**Change in volume per atom and distance to the site's neighbours for a set of point defects in crystals that contain oxygen**

For 9 point defects in crystals that contain oxygen, we calculated the change in volume per atom and distance to the site's neighbours using MACE-MPA-0 as implemented in MACE, and the results are collected here.

| crystal | crystal structure | defect | change in volume (%) | mean distance to neighbours (Å) |
|---|---|---|---|---|
| BaNaHfNbO6 | F-43m | W-doped, cell of 40 atoms | -0.383 | 1.97 |
| Mg4ZnO5 | C2/m | H-doped, cell of 30 atoms | 0.948 | 2.16 |
| K2BiSbO6 | R3 | Ge-doped, cell of 40 atoms | -1.718 | 1.96 |
| LaHO | P4/nmm | 12.5% N | 0.405 | 2.39 |
| SrTiO3 | I4/mcm | Ba-doped, cell of 40 atoms | 7.784 | 2.39 |
| ZrHf3O8 | Pmm2 | Nb-doped, cell of 24 atoms | -0.273 | 1.95 |
| NaRhO2 | R-3m | 25% Ca | 0.416 | 2.38 |
| GeSnO4 | P2_1/c | 16.7% In | 0.079 | 2.14 |
| Mg2Zn5O7 | R3m | La-doped, cell of 42 atoms | 3.516 | 2.28 |

Among these crystals, Ba-doped SrTiO3 has the largest change in volume per atom (7.784 %) and Ge-doped K2BiSbO6 the smallest (-1.718 %). The change in volume per atom and the distance to the site's neighbours broadly rise together: where the change in volume per atom is larger, the distance to the site's neighbours is mostly larger. For La-doped Mg2Zn5O7 and LaHO with 12.5% N the pattern is reversed: La-doped Mg2Zn5O7 leads in change in volume per atom (3.516 % against 0.405 %), yet its distance to the site's neighbours is smaller (2.28 Å against 2.39 Å).